Using the unnamed code and PBE, we obtained the maximum atomic spin moment, volume per atom and degree of spin polarisation near the Fermi level of 6 crystals that contain germanium, listed in the table that follows. We include the mean atomic mass for reference. It is obtained from the formula, not computed.

| crystal | max. spin moment of an atom (μB) | volume per atom (Å³) | mean atomic mass (u) | degree of spin polarisation (%) |
|---|---|---|---|---|
| NdAl4AuGe2 (R-3m) | 3.36 | 20.84 | 74 | 69 |
| NbMnGe4 (C2/m) | 1.93 | 15.51 | 73 | 10 |
| MnPd2Ge (Heusler) | 3.86 | 15.05 | 85 | 3 |
| Co4GeSn (P-6m2) | 0.93 | 12.80 | 71 | 53 |
| Co4PtGe (P-6m2) | 1.71 | 12.49 | 84 | 57 |
| Mn2SiGe (P2_1) | 1.12 | 12.25 | 53 | 43 |

NdAl4AuGe2 has the largest volume per atom in the table, at 20.84 Å³, and Mn2SiGe has the smallest volume per atom, at 12.25 Å³. As a rule, though not a strict one, the maximum atomic spin moment increases along with the volume per atom. Compare NdAl4AuGe2 and MnPd2Ge. NdAl4AuGe2 has the larger volume per atom, 20.84 Å³ against 15.05 Å³, yet the maximum atomic spin moment of NdAl4AuGe2, at 3.36 μB, is smaller than the 3.86 μB of MnPd2Ge.